### Results for crystals of four elements: band gaps

The band gaps shown here for 9 crystals of four elements come from HSE03 calculations run in VASP. Relaxation of the structures had been done with PBE in advance. No calculation is involved in the mean atomic mass, which is taken from the formula. Whether every crystal listed here can actually be made is not settled by these calculations. Some are known only on paper.

```
crystal     structure  mean atomic mass (u)  band gap (eV)
Hg6TeSe2S3       P3m1                 132.1          0.000
SrNb2PbO6      P4/mmm                  57.7          0.000
Fe2SnPbO6          R3                  53.4          2.026
MoGePbO6         P312                  52.4          1.508
ZrHf2TiO8       P-42m                  52.0          4.772
KLi2AuO2           P1                  47.0          3.345
YAlGa2N4           Pm                  38.9          2.602
NaLiNb2O6          R3                  31.2          4.379
ScAlGa2O6         R-3                  30.7          5.093
```

For MoGePbO6, mean atomic mass is 52.4 u and band gap is 1.508 eV. For ZrHf2TiO8, mean atomic mass is nearly the same at 52.0 u, while band gap is clearly different at 4.772 eV. The table shows a tendency for a higher mean atomic mass to go along with a smaller band gap. ZrHf2TiO8 and YAlGa2N4 go against this tendency. The mean atomic mass of ZrHf2TiO8 is higher (52.0 u against 38.9 u), but its band gap is larger (4.772 eV against 2.602 eV).